The following Poisson's ratio, volume per atom, formation energy and transverse speed of sound of 13 crystals of space group Imm2 were calculated with UPET 0.3.1 at the PET-MAD-S 1.6 level.

```json
[
  {"crystal": "Cd2HgSeS2", "Poisson's ratio": 0.38, "volume per atom (Å³)": 26.7, "formation energy (eV/atom)": -0.616, "transverse speed of sound (km/s)": 1.56},
  {"crystal": "Mg2Hg3Te4Se", "Poisson's ratio": 0.36, "volume per atom (Å³)": 33.6, "formation energy (eV/atom)": -0.565, "transverse speed of sound (km/s)": 1.42},
  {"crystal": "In5Sb2As3", "Poisson's ratio": 0.30, "volume per atom (Å³)": 30.9, "formation energy (eV/atom)": -0.308, "transverse speed of sound (km/s)": 2.01},
  {"crystal": "In3Sb2As", "Poisson's ratio": 0.30, "volume per atom (Å³)": 32.6, "formation energy (eV/atom)": -0.271, "transverse speed of sound (km/s)": 1.95},
  {"crystal": "Ga2In3N5", "Poisson's ratio": 0.30, "volume per atom (Å³)": 13.8, "formation energy (eV/atom)": -0.300, "transverse speed of sound (km/s)": 3.29},
  {"crystal": "Ga2In3As5", "Poisson's ratio": 0.27, "volume per atom (Å³)": 26.1, "formation energy (eV/atom)": -0.392, "transverse speed of sound (km/s)": 2.37},
  {"crystal": "Ga2In3P5", "Poisson's ratio": 0.27, "volume per atom (Å³)": 23.4, "formation energy (eV/atom)": -0.413, "transverse speed of sound (km/s)": 2.88},
  {"crystal": "Nb2AsP", "Poisson's ratio": 0.26, "volume per atom (Å³)": 16.8, "formation energy (eV/atom)": -0.944, "transverse speed of sound (km/s)": 3.59},
  {"crystal": "Be4HgSe4S", "Poisson's ratio": 0.26, "volume per atom (Å³)": 18.7, "formation energy (eV/atom)": -0.792, "transverse speed of sound (km/s)": 2.86},
  {"crystal": "ZrHfTiN3", "Poisson's ratio": 0.25, "volume per atom (Å³)": 11.2, "formation energy (eV/atom)": -1.936, "transverse speed of sound (km/s)": 3.91},
  {"crystal": "Zr4NbC3N2", "Poisson's ratio": 0.23, "volume per atom (Å³)": 12.4, "formation energy (eV/atom)": -1.371, "transverse speed of sound (km/s)": 4.75},
  {"crystal": "CaGe6N8", "Poisson's ratio": 0.23, "volume per atom (Å³)": 13.7, "formation energy (eV/atom)": -0.321, "transverse speed of sound (km/s)": 3.54},
  {"crystal": "B5SbP4", "Poisson's ratio": 0.16, "volume per atom (Å³)": 12.8, "formation energy (eV/atom)": -0.268, "transverse speed of sound (km/s)": 5.97}
]
```

Crystals with a higher Poisson's ratio mostly have a lower transverse speed of sound, though not without exception. Ga2In3N5 and Ga2In3As5 go against this tendency: Ga2In3N5 has the higher Poisson's ratio (0.30 against 0.27), yet its transverse speed of sound is higher (3.29 km/s against 2.37 km/s). The Poisson's ratios span 0.16 (B5SbP4) to 0.38 (Cd2HgSeS2). For the 3 crystals that contain selenium, the mean Poisson's ratio comes to 0.33, while the other crystals give 0.26.